### Crystals of space group R3: mean nearest-neighbour distance and minimum optical phonon frequency

This table gives calculated mean nearest-neighbour distance and minimum optical phonon frequency for 14 crystals of space group R3. The calculations used SevenNet-0+D3(BJ) and were run in SevenNet.

```
crystal	mean nearest-neighbour distance (Å)	min. optical phonon at Γ (cm⁻¹)
Zn2HgO3	2.0324	38.93
Sc2I3Br3	2.7343	41.02
Al2GaInSe6	2.5350	43.73
MgGeBr6	2.5219	51.43
Sc2Br3Cl3	2.5492	57.89
KLiTa2O6	2.0249	69.17
Na2TaNbO6	2.0194	70.07
KLiNb2O6	1.9988	73.74
MgCdSn2O6	2.0791	114.94
Sc3BiO6	2.0989	115.65
TiZn2SnO6	1.9716	116.03
Mg2HfSiO6	1.8866	168.63
Mg2ZrSiO6	1.8863	186.51
Mg2TiSiO6	1.8614	207.87
```

The range of minimum optical phonon frequency runs from 38.93 cm⁻¹ for Zn2HgO3 up to 207.87 cm⁻¹ for Mg2TiSiO6. As a rule, a higher minimum optical phonon frequency comes with a smaller mean nearest-neighbour distance here, with some exceptions. Sc2Br3Cl3 and Zn2HgO3 are an exception. Sc2Br3Cl3 has a higher minimum optical phonon frequency than Zn2HgO3 (57.89 cm⁻¹ and 38.93 cm⁻¹), but a larger mean nearest-neighbour distance (2.5492 Å and 2.0324 Å). Crystals that contain silicon (3 of them) average 187.67 cm⁻¹ in minimum optical phonon frequency, against 72.05 cm⁻¹ for the remainder.